Using MACE-MPA-0 in MACE, we calculated the formation energy, maximum zone-centre phonon frequency without LO shift and minimum optical phonon frequency of 13 crystals that contain selenium, which the table below summarizes.

\begin{tabular}{lrrrr}
\hline
crystal & structure & formation energy (eV/atom) & max. phonon at Γ, no LO shift (cm⁻¹) & min. optical phonon at Γ (cm⁻¹) \\
\hline
Si2GeSnSe8 & P3 & -0.1489 & 341 & -87.45 \\
PtSe & P4\_2/mmc & -0.2894 & 238 & 79.46 \\
NaAu3Se2 & P-3m1 & -0.2938 & 230 & -42.78 \\
ZnCu2PbSe4 & I-42m & -0.3229 & 196 & 48.00 \\
Cd2Hg3Te3Se2 & Cm & -0.3379 & 159 & 24.33 \\
HfSiGeSe6 & P2 & -0.3612 & 395 & -47.32 \\
TaNbSe5 & P2/m & -0.4190 & 230 & 13.05 \\
Ba2H3Se6N & P-62m & -0.4648 & 2146 & -130.38 \\
Mn2ZnCdSe4 & Pm & -0.5494 & 196 & 36.71 \\
Zn4TeSe3 & P-43m & -0.6437 & 186 & 55.24 \\
Zn3CdSe2S2 & R3m & -0.7160 & 309 & 37.22 \\
Sr3SnSe & P3m1 & -0.8694 & 160 & 31.94 \\
LaTaSe4 & Cmc2\_1 & -1.1267 & 232 & 26.06 \\
\hline
\end{tabular}

Across these crystals, the minimum optical phonon frequency does not follow the formation energy in any clear way.

In the table, imaginary phonon frequencies are listed as negative values. Their presence shows that the structure is unstable in the given form.